**Table of calculated formation energy, linear thermal expansion coefficient at 300 K and Debye temperature: crystals of space group P6_3/mmc**

The following table gives the formation energy, linear thermal expansion coefficient at 300 K and Debye temperature of 9 crystals of space group P6_3/mmc, as calculated in UPET 0.3.1 with PET-OMAD-S.

```
crystal  formation energy (eV/atom)  linear thermal expansion at 300 K (×10⁻⁶/K)  elastic Debye temperature (K)
BaAgAs                       -0.772                                        17.83                         232.74
ReB2                         -0.462                                         4.18                         704.30
Nb2AsC                       -0.732                                         5.11                         523.21
Na3Sb                        -0.432                                        27.54                         232.01
K3Sb                         -0.408                                        42.88                         157.54
HfAlPd2                      -0.846                                         8.52                         302.68
Li3Sb                        -0.648                                        32.65                         335.48
BaLiBi                       -0.867                                        11.29                         190.11
OsB2                         -0.232                                         4.55                         575.35
```

The Debye temperature and the linear thermal expansion coefficient at 300 K mostly move in opposite directions. A crystal with a higher Debye temperature usually has a smaller linear thermal expansion coefficient at 300 K. One exception: Li3Sb has a higher Debye temperature than BaLiBi (335.48 K against 190.11 K), while the linear thermal expansion coefficient at 300 K of Li3Sb is larger (32.65 ×10⁻⁶/K against 11.29 ×10⁻⁶/K). The series Li3Sb 32.65 ×10⁻⁶/K, Na3Sb 27.54 ×10⁻⁶/K, K3Sb 42.88 ×10⁻⁶/K replaces one element by the next one down its group. The linear thermal expansion coefficient at 300 K does not change in a single direction along it.